## Zirconium interstitials: maximum shift of a host atom and defect formation energy

We calculate the maximum shift of a host atom and defect formation energy of 7 zirconium interstitials with MACE-MPA-0, using MACE, and collect the results in the table below.

| crystal | crystal structure | defect | max. shift of a host atom (Å) | defect formation energy (eV) |
|---|---|---|---|---|
| ZrHfSO3 | Pmm2 | Zr interstitial, cell of 25 atoms | 0.548 | 0.0 |
| ZrTiPb2O6 | I4mm | Zr interstitial, cell of 31 atoms | 1.140 | 0.8 |
| ZrNbO4 | P-4m2 | Zr interstitial, cell of 25 atoms | 5.442 | 1.9 |
| ZrHf3O8 | Pmm2 | Zr interstitial, cell of 25 atoms | 0.437 | 4.9 |
| Zr4WC5 | R-3m | Zr interstitial, cell of 31 atoms | 1.496 | 5.3 |
| Zr3N2 | R-3c | Zr interstitial, cell of 31 atoms | 2.348 | 6.4 |
| ZrC | rock salt | Zr interstitial, cell of 55 atoms | 0.445 | 9.5 |

The largest maximum shift of a host atom belongs to the Zr interstitial in ZrNbO4, with 5.442 Å. At the other end, the maximum shift of a host atom of the Zr interstitial in ZrHf3O8 is smallest, with 0.437 Å. The maximum shift of a host atom and the defect formation energy show no clear relation in this table. The defect formation energy separates the Zr interstitial in ZrHf3O8 (4.9 eV) clearly from the Zr interstitial in ZrC (9.5 eV), even though their values of maximum shift of a host atom are nearly equal at 0.437 Å and 0.445 Å.